All 17 crystals that contain boron in the table were run through the unnamed plane-wave code with PBE to obtain their elastic constant C13, Debye temperature and Poisson's ratio.

| crystal | structure | C13 (GPa) | elastic Debye temperature (K) | Poisson's ratio |
|---|---|---|---|---|
| InBSb2 | R3m | 36.63 | 214.80 | 0.3120 |
| In3BAs2P2 | R3m | 35.57 | 273.66 | 0.3042 |
| AlBSb2 | R3m | 30.92 | 329.61 | 0.2315 |
| InBSbP | R3m | 30.64 | 342.95 | 0.2346 |
| InBAsP | P-4m2 | 55.72 | 351.82 | 0.2918 |
| LaGaB2O6 | R3 | 67.54 | 408.59 | 0.3435 |
| LaLuRh6B4 | P6/mmm | 140.42 | 452.37 | 0.2815 |
| HfB2 | P6/mmm | 119.80 | 709.14 | 0.1324 |
| ScBO3 | R-3c | 100.81 | 739.58 | 0.2883 |
| GaBPN | P3m1 | 44.03 | 743.60 | 0.2008 |
| ScAlB2N4 | P-42m | 155.15 | 748.69 | 0.3498 |
| Ge2B13 | R-3m | 29.24 | 872.86 | 0.2158 |
| Zr3NbB8 | P6/mmm | 141.79 | 903.55 | 0.1575 |
| AlBO3 | R-3c | 82.37 | 1016.37 | 0.2284 |
| MgB2 | P6/mmm | 39.35 | 1025.09 | 0.1879 |
| BP | wurtzite | 23.61 | 1063.97 | 0.1254 |
| BN | wurtzite | 57.92 | 1890.04 | 0.1172 |

The highest elastic constant C13 in the table belongs to ScAlB2N4 (155.15 GPa), the lowest elastic constant C13 to BP (23.61 GPa). Knowing the Debye temperature of a crystal here says little about its elastic constant C13.

Some of these crystals exist only on paper, and the calculations here do not show which of them can be made.